Below are substitution energy, change in volume per atom and maximum gap near the Fermi level of 6 point defects in crystals that contain thallium, calculated with PBEsol using VASP 6.6.1.

| crystal | crystal structure | defect | substitution energy (eV) | change in volume (%) | max. gap near the Fermi level (eV) |
|---|---|---|---|---|---|
| TlCl | rock salt | Mg-doped, cell of 32 atoms | −0.612 | −2.4 | 2.1 |
| VTl3S4 | I-43m | I-doped, cell of 32 atoms | 0.667 | 2.7 | 1.6 |
| VTl3Se4 | I-43m | As-doped, cell of 32 atoms | 2.048 | −1.0 | 1.1 |
| VTlO3 | Pbcm | P-doped, cell of 40 atoms | 4.684 | 2.0 | 0.9 |
| RbTlO | P4/nmm | N-doped, cell of 24 atoms | 4.834 | −1.8 | 0.4 |
| TlBiSeS | R3m | Pt-doped, cell of 28 atoms | 1.787 | −2.3 | 0.2 |

At 2.1 eV, the maximum gap near the Fermi level of Mg-doped TlCl is the largest here. The maximum gap near the Fermi level of Pt-doped TlBiSeS, 0.2 eV, is the smallest. The substitution energy and the maximum gap near the Fermi level tend to move in opposite directions: higher substitution energy, smaller maximum gap near the Fermi level. Compare P-doped VTlO3 and Pt-doped TlBiSeS: the substitution energy of P-doped VTlO3 is higher (4.684 eV against 1.787 eV), while its maximum gap near the Fermi level is larger (0.9 eV against 0.2 eV). These are neutral defects. Atoms added or removed are taken from or put into the pure elements.